Log entry, sheets that contain hafnium: minimum direct gap, mean nearest-neighbour distance and electron affinity

This table holds the minimum direct gap, mean nearest-neighbour distance and electron affinity for 7 sheets that contain hafnium. None of it is measured: the numbers were computed with optB88-vdW, using SIESTA.

| crystal | form | minimum direct gap (eV) | mean nearest-neighbour distance (Å) | electron affinity (eV) |
|---|---|---|---|---|
| HfBrN | 2 layers | 2.072 | 2.34 | 4.1 |
| HfSe2 | single layer | 1.484 | 2.69 | 5.1 |
| ZrHfSe2S2 | single layer | 0.823 | 2.60 | 5.3 |
| Zr2HfSe6 | single layer | 1.237 | 2.70 | 5.3 |
| HfS2 | single layer | 1.981 | 2.56 | 5.3 |
| ZrHfS4 | single layer | 1.125 | 2.56 | 5.4 |
| HfSn2Se6 | single layer | 0.483 | 2.74 | 6.2 |

Of all the entries, HfSn2Se6 has the largest mean nearest-neighbour distance, at 2.74 Å, and HfBrN has the smallest, at 2.34 Å. There is a rough trend in the table: a larger minimum direct gap mostly comes with a smaller mean nearest-neighbour distance. For HfSe2 and ZrHfS4 the rule breaks down. The minimum direct gap is 1.484 eV for HfSe2 and 1.125 eV for ZrHfS4, while the mean nearest-neighbour distance is 2.69 Å for HfSe2 and 2.56 Å for ZrHfS4, so the mean nearest-neighbour distance of HfSe2 is larger.